Crystals of space group Fm-3m: static permittivity, Poisson's ratio, volume per atom and elastic constant C44

The table lists the static permittivity, Poisson's ratio, volume per atom and elastic constant C44 of 7 crystals of space group Fm-3m. All values were calculated with PBEsol in the unnamed code.

| crystal | static relative permittivity | Poisson's ratio | volume per atom (Å³) | C44 (GPa) |
|---|---|---|---|---|
| Ca2SiGeO6 | 29.8 | 0.2254 | 9.749 | 166 |
| Cs2SeBr6 | 8.2 | 0.2594 | 33.802 | 8 |
| Ba2ZrPbO6 | 50.5 | 0.2655 | 15.064 | 71 |
| Rb2SnCl6 | 7.8 | 0.2706 | 28.648 | 8 |
| Sr2ZrPdO6 | 33.0 | 0.2739 | 12.815 | 69 |
| Na6CdBr8 | 6.4 | 0.2601 | 27.564 | 8 |
| Sr2HfGeO6 | 30.6 | 0.2523 | 12.257 | 103 |

There is a broad trend in the table. A larger volume per atom tends to go with a lower elastic constant C44, though not in every case. Not every crystal fits. Ba2ZrPbO6 has the larger volume per atom (15.064 Å³, against 12.815 Å³ for Sr2ZrPdO6) but the higher elastic constant C44 (71 GPa, against 69 GPa).

At one end of the volume per atom column stands Cs2SeBr6 with 33.802 Å³. At the other end stands Ca2SiGeO6 with 9.749 Å³. Crystals that contain oxygen, 4 in all, average 12.471 Å³ in volume per atom, against 30.005 Å³ for the rest.